**Lattice thermal conductivity at 300 K and estimated Vickers hardness for a set of crystals of space group I-4m2: calculated values**

Listed below are 9 crystals of space group I-4m2 together with their lattice thermal conductivity at 300 K and estimated Vickers hardness. Each value is the result of a PBEsol calculation performed in GPAW.

| crystal | lattice thermal conductivity at 300 K (W/(m K)) | estimated Vickers hardness (GPa) |
|---|---|---|
| Al3As2P | 43.13 | 6.2 |
| Al2GaAs3 | 35.56 | 6.1 |
| In2BP3 | 12.17 | 6.2 |
| AlB2AsP2 | 109.90 | 13.3 |
| Si2Ge | 60.69 | 8.7 |
| AlGa2Sb3 | 29.17 | 4.6 |
| AlGa2As3 | 28.80 | 6.2 |
| Al3AsP2 | 42.04 | 6.5 |
| GaB2SbAs2 | 55.03 | 10.8 |

The highest estimated Vickers hardness in the table belongs to AlB2AsP2 (13.3 GPa), the lowest to AlGa2Sb3 (4.6 GPa). In general, the estimated Vickers hardness is higher where the lattice thermal conductivity at 300 K is higher, with some exceptions.

The tendency does not hold for Al2GaAs3 and In2BP3: with 35.56 W/(m K) the lattice thermal conductivity at 300 K of Al2GaAs3 is higher than the 12.17 W/(m K) of In2BP3, while the estimated Vickers hardness of Al2GaAs3, 6.1 GPa, is lower than that of In2BP3, 6.2 GPa. For the 3 crystals that contain boron, the estimated Vickers hardness averages 10.1 GPa. The corresponding figure for the other crystals is 6.4 GPa.